**Crystals that contain aluminium, calculated densities of states near the Fermi level**

We calculated the densities of states near the Fermi level of 8 crystals that contain aluminium with PBEsol, using FLEUR. The results are collected in the table. All calculations started from structures that had been relaxed with LDA. The mean atomic mass needed no calculation beyond the formula.

| crystal | structure | DOS within 0.2 eV of the Fermi level (states/eV per atom) | mean atomic mass (u) |
|---|---|---|---|
| NaZn2Al2 | I4/mmm | 0.34 | 41.54 |
| AlAs | rock salt | 0.38 | 50.95 |
| Al5In2 | C2/m | 0.40 | 52.08 |
| AlIn2AsP2 | P-3m1 | 0.43 | 65.58 |
| RbZn2Al2 | I4/mmm | 0.53 | 54.04 |
| Hf2Al3Au | R-3m | 0.68 | 105.82 |
| NbAlCo6 | P4/mmm | 1.22 | 59.19 |
| Er2Al3Cu | R-3m | 4.93 | 79.84 |

In most cases, the crystals with the higher mean atomic mass also showed the higher density of states near the Fermi level. Comparing AlIn2AsP2 with RbZn2Al2 gave an exception. AlIn2AsP2 had a higher mean atomic mass, 65.58 u against 54.04 u, and still a density of states near the Fermi level that was lower, 0.43 states/eV per atom against 0.53 states/eV per atom. At the top of the range for density of states near the Fermi level was Er2Al3Cu with 4.93 states/eV per atom. At the bottom was NaZn2Al2 with 0.34 states/eV per atom.